Band gap, effective hole mass, volume per atom and effective electron mass of crystals that contain barium, computed values

For 9 crystals that contain barium, the band gap, effective hole mass, volume per atom and effective electron mass given here were obtained from PBE calculations carried out with VASP.

| crystal | band gap (eV) | hole mass (mₑ) | volume per atom (Å³) | electron mass (mₑ) |
|---|---|---|---|---|
| BaHfAl2O6 (Imm2) | 3.896 | 1.2 | 11.3 | 1.6 |
| BaSr2Sn3O9 (P-3m1) | 0.773 | 1.0 | 14.1 | 0.2 |
| BaSrZr2O6 (R3m) | 3.249 | 1.3 | 14.9 | 0.5 |
| Ba2Zn3PbO6 (C2) | 2.454 | 2.0 | 17.1 | 0.7 |
| BaPbO2 (P4/mmm) | 0.760 | 0.2 | 20.2 | 0.2 |
| BaZnPF (P4/nmm) | 0.440 | 0.5 | 20.7 | 0.2 |
| BaSnO2 (R3m) | 1.792 | 1.1 | 21.9 | 1.1 |
| BaNa3Sr2P3 (Amm2) | 1.213 | 0.3 | 26.8 | 0.2 |
| Ba2LaNbSe6 (C2/m) | 0.426 | 1.2 | 31.3 | 0.4 |

A mean effective electron mass of 0.7 mₑ is found for the 6 crystals that contain oxygen, against 0.3 mₑ for all other entries. In general, a larger effective electron mass goes along with a larger effective hole mass in this set. The tendency does not hold for every pair. BaHfAl2O6 has the larger effective electron mass (1.6 mₑ against 0.7 mₑ for Ba2Zn3PbO6), yet its effective hole mass of 1.2 mₑ is smaller than that of Ba2Zn3PbO6, at 2.0 mₑ. Band gaps calculated with PBE are usually smaller than measured ones.